### Formation energy, density and mean nearest-neighbour distance of crystals that contain lead

The table holds formation energy, density and mean nearest-neighbour distance for 19 crystals that contain lead. The values come from MACE-MPA-0 calculations run in MACE. The formula alone determines the mean atomic mass given in the table.

```
crystal     structure  formation energy (eV/atom)  density (g/cm³)  mean atomic mass (u)  mean nearest-neighbour distance (Å)
SnPb3C4          P3m1                       1.254              9.0                  98.5                                2.262
Fe3Pb           Fm-3m                       0.443             10.6                  93.7                                2.674
Ni3PtPb4          R3m                       0.122             12.5                 150.0                                2.742
MgHgPb2As4        I-4                       0.027              6.4                 117.4                                2.677
ZnBePb2As4      I-42m                      −0.002              6.4                  98.6                                2.427
Pb8Sb4H2O      I4/mmm                      −0.027              8.9                 144.2                                2.652
HgPbS2            R3m                      −0.255              6.9                 118.0                                2.657
BePbS2           R-3m                      −0.349              6.2                  70.1                                2.555
BaPbP           P-6m2                      −0.514              6.5                 125.2                                3.101
Cd2Pb3SeS4        R3m                      −0.520              7.0                 105.4                                2.868
KTlPb2I6         Amm2                      −0.980              5.3                 141.9                                3.317
Mg5PbSe4S2         Cm                      −1.130              3.5                  59.1                                2.568
ZrPb2O6          C222                      −1.527              4.1                  66.8                                2.017
SnPbO3           C2/m                      −1.552              8.2                  74.8                                2.161
SrCaPb2O6       I-42m                      −1.828              7.1                  63.8                                2.249
TiNbPb2O6      P4/mmm                      −2.265              8.1                  65.1                                2.161
SrNb2PbO6      P4/mmm                      −2.503              7.0                  57.7                                2.210
Hf3SnPb2O9      P-3m1                      −2.671              9.3                  80.8                                2.207
CaHfTiPbO6    P-42_1m                      −2.982              7.4                  57.0                                2.116
```

Mean atomic mass and mean nearest-neighbour distance tend to rise together in this table. The tendency fails for Hf3SnPb2O9 and Mg5PbSe4S2. Although Hf3SnPb2O9 has the higher mean atomic mass (80.8 u against 59.1 u), its mean nearest-neighbour distance is smaller (2.207 Å against 2.568 Å). The list may include crystals that cannot be made. Such calculations do not decide this, and some entries exist only on paper.